Bulk modulus, elastic constant C11 and elastic constant C13 of crystals that contain silver

Below are 6 crystals that contain silver. For each, the bulk modulus, elastic constant C11 and elastic constant C13 are given. The values come from PET-OMat-S calculations in UPET 0.3.1.

```
crystal	structure	bulk modulus (GPa)	C11 (GPa)	C13 (GPa)
CoCu4AgSn2	R3m	111.02	164.0	76.35
V2AgSb3	P-4m2	98.11	124.5	66.17
SrAg2As2	P4/nmm	61.39	82.2	48.44
Ag2Cl	CdI2 type	52.10	57.0	51.48
Ag3AsSe4	I-42m	44.50	54.3	39.98
NaAgSe	P4/nmm	35.26	65.5	24.53
```

There is a positive tendency. Where the bulk modulus is higher, the elastic constant C13 is mostly higher too. Not every pair fits. For SrAg2As2 the bulk modulus is 61.39 GPa and the elastic constant C13 is 48.44 GPa. For Ag2Cl they are 52.10 GPa and 51.48 GPa. The elastic constant C13 of SrAg2As2 is lower, although its bulk modulus is higher. Of all entries, CoCu4AgSn2 has the highest elastic constant C13: 76.35 GPa. At the other end is NaAgSe, with 24.53 GPa.